Calculated maximum atomic spin moment and distance to the site's neighbours of point defects in crystals that contain germanium

For 8 point defects in crystals that contain germanium I computed maximum atomic spin moment and distance to the site's neighbours at the PBEsol level in Quantum ESPRESSO. The table gives the values.

| crystal | crystal structure | defect | max. spin moment of an atom (μB) | mean distance to neighbours (Å) |
|---|---|---|---|---|
| Fe3Ge | Cu3Au type | 25% As | 2.161 | 2.5440 |
| MgGeO3 | Cm | 25% Cu | 0.574 | 2.1310 |
| Ge3N4 | P6_3/m | C-doped, cell of 28 atoms | 0.422 | 1.8993 |
| Si3Ge3N8 | P-6 | 6.25% C | 0.385 | 1.8470 |
| Si5GeN8 | Pm | C-doped, cell of 28 atoms | 0.362 | 1.8078 |
| Hf2GeO6 | C222 | Al-doped, cell of 36 atoms | 0.155 | 1.7511 |
| Si2GeO6 | C2 | 25% Al | 0.200 | 1.7452 |
| SiGeO4 | Cm | 25% B | 0.222 | 1.4634 |

I find the largest maximum atomic spin moment for Fe3Ge with 25% As (2.161 μB) and the smallest for Al-doped Hf2GeO6 (0.155 μB). Crystals with a larger distance to the site's neighbours mostly have a larger maximum atomic spin moment as well. An exception is Al-doped Hf2GeO6: its distance to the site's neighbours (1.7511 Å) is larger than that of SiGeO4 with 25% B (1.4634 Å), yet its maximum atomic spin moment (0.155 μB) is smaller than that of SiGeO4 with 25% B (0.222 μB).